For a first look at crystals of space group Fmmm, the table shows the minimum optical phonon frequency, transverse speed of sound and bulk modulus of 12 of them, as calculated with PET-OMAD-S in UPET. The mean atomic mass is worked out from the formula, not from the calculations.

```json
[
  {"crystal": "Ta2Ag", "min. optical phonon at Γ (cm⁻¹)": 62.1, "transverse speed of sound (km/s)": 1.677, "mean atomic mass (u)": 156.59, "bulk modulus (GPa)": 165.7},
  {"crystal": "Ta2Mo", "min. optical phonon at Γ (cm⁻¹)": 85.0, "transverse speed of sound (km/s)": 1.719, "mean atomic mass (u)": 152.62, "bulk modulus (GPa)": 198.0},
  {"crystal": "Pt6Si2Ge", "min. optical phonon at Γ (cm⁻¹)": 52.9, "transverse speed of sound (km/s)": 1.792, "mean atomic mass (u)": 144.36, "bulk modulus (GPa)": 208.2},
  {"crystal": "Nb2Ag", "min. optical phonon at Γ (cm⁻¹)": 59.1, "transverse speed of sound (km/s)": 2.068, "mean atomic mass (u)": 97.89, "bulk modulus (GPa)": 146.7},
  {"crystal": "Nb2Mo", "min. optical phonon at Γ (cm⁻¹)": 122.6, "transverse speed of sound (km/s)": 2.177, "mean atomic mass (u)": 93.92, "bulk modulus (GPa)": 178.6},
  {"crystal": "Nb2W3", "min. optical phonon at Γ (cm⁻¹)": 70.2, "transverse speed of sound (km/s)": 2.283, "mean atomic mass (u)": 147.47, "bulk modulus (GPa)": 223.9},
  {"crystal": "TaMo2", "min. optical phonon at Γ (cm⁻¹)": 125.8, "transverse speed of sound (km/s)": 2.461, "mean atomic mass (u)": 124.28, "bulk modulus (GPa)": 233.0},
  {"crystal": "Mg3W2", "min. optical phonon at Γ (cm⁻¹)": 36.4, "transverse speed of sound (km/s)": 2.526, "mean atomic mass (u)": 88.12, "bulk modulus (GPa)": 110.8},
  {"crystal": "HfTaSi", "min. optical phonon at Γ (cm⁻¹)": 102.6, "transverse speed of sound (km/s)": 2.737, "mean atomic mass (u)": 129.17, "bulk modulus (GPa)": 161.2},
  {"crystal": "NbMoSi", "min. optical phonon at Γ (cm⁻¹)": 132.7, "transverse speed of sound (km/s)": 3.471, "mean atomic mass (u)": 72.31, "bulk modulus (GPa)": 195.6},
  {"crystal": "NbW2Si6", "min. optical phonon at Γ (cm⁻¹)": 134.9, "transverse speed of sound (km/s)": 4.181, "mean atomic mass (u)": 69.90, "bulk modulus (GPa)": 195.5},
  {"crystal": "VW2Si6", "min. optical phonon at Γ (cm⁻¹)": 139.4, "transverse speed of sound (km/s)": 4.388, "mean atomic mass (u)": 65.24, "bulk modulus (GPa)": 202.3}
]
```

The transverse speed of sound runs from 1.677 km/s for Ta2Ag up to 4.388 km/s for VW2Si6. There is a tendency here: a higher transverse speed of sound usually goes along with a lower mean atomic mass. The trend is not followed by HfTaSi and Nb2Mo. The transverse speed of sound of HfTaSi is higher (2.737 km/s, against 2.177 km/s for Nb2Mo), while the mean atomic mass of HfTaSi, at 129.17 u, is higher than the 93.92 u of Nb2Mo. A further exception shows up when we compare Nb2W3 with Nb2Ag. Even though Nb2W3 has the higher transverse speed of sound of the two (2.283 km/s versus 2.068 km/s), the mean atomic mass of Nb2W3 is higher, with 147.47 u while Nb2Ag reaches 97.89 u. If you take only the 5 crystals that contain silicon, their transverse speed of sound averages 3.314 km/s, compared with 2.130 km/s for the rest.